Density of states near the Fermi level and mean nearest-neighbour distance across crystals that contain carbon

The table below lists 9 crystals that contain carbon with their density of states near the Fermi level and mean nearest-neighbour distance, all of them calculated with PBEsol in VASP 6.6.1.

```
crystal    structure  DOS within 0.2 eV of the Fermi level (states/eV per atom)  mean nearest-neighbour distance (Å)
Lu6ZnSnC2     P4/mmm                                                        0.4                                2.529
Zr4HgGeC2      P-6m2                                                        0.5                                2.460
Nb4BTe2C       P-3m1                                                        0.5                                2.405
ZrTiCrC        P-6m2                                                        0.7                                2.322
Zr2C       CdI2 type                                                        0.7                                2.282
HfNb2MoC4       C2/m                                                        0.4                                2.203
VCrCN         P4/mmm                                                        0.9                                2.026
V6CN2           P312                                                        0.5                                1.975
NiP4C3         I-42m                                                        0.0                                1.908
```

Of all the crystals here, the mean nearest-neighbour distance is largest for Lu6ZnSnC2 (2.529 Å) and smallest for NiP4C3 (1.908 Å). Sorting by density of states near the Fermi level leaves the mean nearest-neighbour distances scattered, so for this set there is no clear link between them.

Keep in mind that the calculations say nothing about whether each crystal can be made, and some of these exist only on paper.